Mean nearest-neighbour distance and density of states near the Fermi level for a set of films with (001) faces

Each of the 16 films with (001) faces in the table was calculated with r2SCAN using VASP, and the columns give their mean nearest-neighbour distance and density of states near the Fermi level.

```
crystal         crystal structure    film  mean nearest-neighbour distance (Å)  DOS within 0.2 eV of the Fermi level (states/eV per atom)
InN(001)                rock salt   9.3 Å                               2.3160                                                      0.128
LiTiO2(001)              I4_1/amd   8.4 Å                               2.0107                                                      0.227
HfN(001)                rock salt  13.5 Å                               2.2021                                                      0.257
PtSi(001)                    Pnma  11.8 Å                               2.4017                                                      0.261
TaC(001)                rock salt   4.4 Å                               2.1460                                                      0.334
NiRuSiGe(001)                P2_1  13.9 Å                               2.3733                                                      0.336
Sr2VO4(001)                I4/mmm   6.3 Å                               2.1356                                                      0.371
NiSi(001)                    Pmmn   9.4 Å                               2.3377                                                      0.397
In2Ni3Sb2(001)               C2/m   9.9 Å                               2.5197                                                      0.420
Ti4VN5(001)                  Immm  22.2 Å                               2.0711                                                      0.496
CoWP(001)                    Pnma  13.4 Å                               2.2363                                                      0.588
NbIrSi(001)                  Pnma  10.9 Å                               2.4779                                                      0.631
CrMoSi2(001)                 P2_1   9.4 Å                               2.3917                                                      0.663
TiCu2(001)                   Cmcm   6.5 Å                               2.5564                                                      0.803
IrMo(001)                    Pmma   9.6 Å                               2.6910                                                      0.913
Zr(001)                       fcc   8.9 Å                               3.0877                                                      1.903
```

The density of states near the Fermi level ranges from 0.128 states/eV per atom for InN(001) to 1.903 states/eV per atom for Zr(001). Crystals with a higher density of states near the Fermi level tend to have a larger mean nearest-neighbour distance as well, although the trend is not without exceptions. Ti4VN5(001) and PtSi(001) show that the rule can fail. The density of states near the Fermi level is higher for Ti4VN5(001) (0.496 states/eV per atom) than for PtSi(001) (0.261 states/eV per atom), whereas the mean nearest-neighbour distance is smaller for Ti4VN5(001) (2.0711 Å) than for PtSi(001) (2.4017 Å). A further exception is found for Sr2VO4(001) and InN(001). The density of states near the Fermi level of Sr2VO4(001) is higher (0.371 states/eV per atom against 0.128 states/eV per atom), yet its mean nearest-neighbour distance is smaller (2.1356 Å against 2.3160 Å).